The values below are calculated with MACE-MPA-0 in MACE and cover the elastic constant C11, bulk modulus and density of 21 crystals that contain nitrogen. The calculations do not produce the mean atomic mass, which follows from the chemical formula.

<table>
<tr><th>crystal</th><th>structure</th><th>C11 (GPa)</th><th>mean atomic mass (u)</th><th>bulk modulus (GPa)</th><th>density (g/cm³)</th></tr>
<tr><td>HfTaNb4N6</td><td>P3m1</td><td>626</td><td>67.93</td><td>377</td><td>10.2</td></tr>
<tr><td>HfNb3C2N2</td><td>P-6m2</td><td>511</td><td>63.66</td><td>300</td><td>9.3</td></tr>
<tr><td>Ti2NbCN2</td><td>P-3m1</td><td>518</td><td>38.11</td><td>293</td><td>6.2</td></tr>
<tr><td>ZrNbCN</td><td>P4/nmm</td><td>508</td><td>52.54</td><td>289</td><td>7.4</td></tr>
<tr><td>Hf3W2N5</td><td>R-3m</td><td>435</td><td>97.32</td><td>283</td><td>14.5</td></tr>
<tr><td>Hf3C2N</td><td>P-3m1</td><td>544</td><td>95.58</td><td>273</td><td>13.0</td></tr>
<tr><td>Hf3TiC3N</td><td>R3m</td><td>535</td><td>79.17</td><td>270</td><td>11.1</td></tr>
<tr><td>Nb5VN6</td><td>P-6</td><td>390</td><td>49.96</td><td>266</td><td>7.4</td></tr>
<tr><td>HfTi2NbN4</td><td>P4/mmm</td><td>448</td><td>52.89</td><td>259</td><td>8.3</td></tr>
<tr><td>TaNb5N6</td><td>P3m1</td><td>272</td><td>60.79</td><td>222</td><td>7.8</td></tr>
<tr><td>Hf3N4</td><td>Fd-3m</td><td>278</td><td>84.50</td><td>200</td><td>10.7</td></tr>
<tr><td>Zn2Ni3Pd3N2</td><td>P4mm</td><td>276</td><td>65.41</td><td>171</td><td>8.7</td></tr>
<tr><td>GaAlN2</td><td>P-4m2</td><td>353</td><td>31.18</td><td>171</td><td>4.6</td></tr>
<tr><td>YScIn2N4</td><td>I-4m2</td><td>265</td><td>52.44</td><td>169</td><td>6.6</td></tr>
<tr><td>ScInN2</td><td>P-3m1</td><td>341</td><td>46.95</td><td>168</td><td>6.3</td></tr>
<tr><td>AlGa5N6</td><td>R3</td><td>313</td><td>38.30</td><td>159</td><td>5.5</td></tr>
<tr><td>Sc2AlGa3N6</td><td>P31m</td><td>245</td><td>34.18</td><td>144</td><td>4.6</td></tr>
<tr><td>HfRuN</td><td>P3m1</td><td>192</td><td>97.86</td><td>143</td><td>12.2</td></tr>
<tr><td>Al5InAsN5</td><td>P3m1</td><td>216</td><td>32.89</td><td>142</td><td>4.2</td></tr>
<tr><td>MgGeN2</td><td>R3m</td><td>239</td><td>31.24</td><td>123</td><td>4.1</td></tr>
<tr><td>Sc3TlN</td><td>Pm-3m</td><td>176</td><td>70.65</td><td>101</td><td>6.5</td></tr>
</table>

With 626 GPa, HfTaNb4N6 tops the table in elastic constant C11, and Sc3TlN comes last with 176 GPa. The bulk modulus and the elastic constant C11 follow a common tendency, with a higher bulk modulus generally going with a higher elastic constant C11. TaNb5N6 departs from this trend: its bulk modulus is higher than that of ScInN2 (222 GPa against 168 GPa), yet its elastic constant C11 is lower (272 GPa against 341 GPa).